### Results for films that contain tellurium: electron affinity and ionisation energy

This section reports calculated electron affinity and ionisation energy for 12 films that contain tellurium. All values were obtained with PBE as implemented in SIESTA. All calculations were performed on structures that had been relaxed beforehand with PBEsol.

| crystal | crystal structure | film | electron affinity (eV) | ionisation energy (eV) |
|---|---|---|---|---|
| SrTe(110) | rock salt | 11.7 Å | 2.08 | 3.6 |
| Zn5TeSe2S2(11-20) | R3m | 7.9 Å | 3.10 | 5.5 |
| MgTe(10-10) | wurtzite | 11.9 Å | 3.18 | 5.8 |
| Cd2Pb3Te4Se(11-20) | R-3m | 4.4 Å | 3.63 | 4.8 |
| GeTe(10-10) | NiAs type | 7.4 Å | 4.05 | 4.1 |
| Pb3Te2Se(001) | Immm | 13.4 Å | 4.07 | 4.5 |
| BaHfTe3(100) | Pnma | 4.0 Å | 4.09 | 4.4 |
| KMo3Te3(0001) | P6_3/m | 4.6 Å | 4.23 | 4.3 |
| Tl5Bi3Sb2Te10(11-20) | – | 11 Å, Sb at the surface | 4.24 | 4.3 |
| MnCdTe2(11-20) | P3m1 | 9.0 Å | 4.25 | 4.8 |
| GeSb2Te2Se2(10-11) | R-3m | 11.0 Å | 4.28 | 4.4 |
| Mn3Cd2Te5(11-20) | R3m | 9.0 Å | 4.44 | 4.6 |

Sorting the crystals by electron affinity does not bring out any consistent trend in the ionisation energy. No crystal in the table exceeds the ionisation energy of MgTe(10-10), which is 5.8 eV, and none falls below that of SrTe(110), which is 3.6 eV.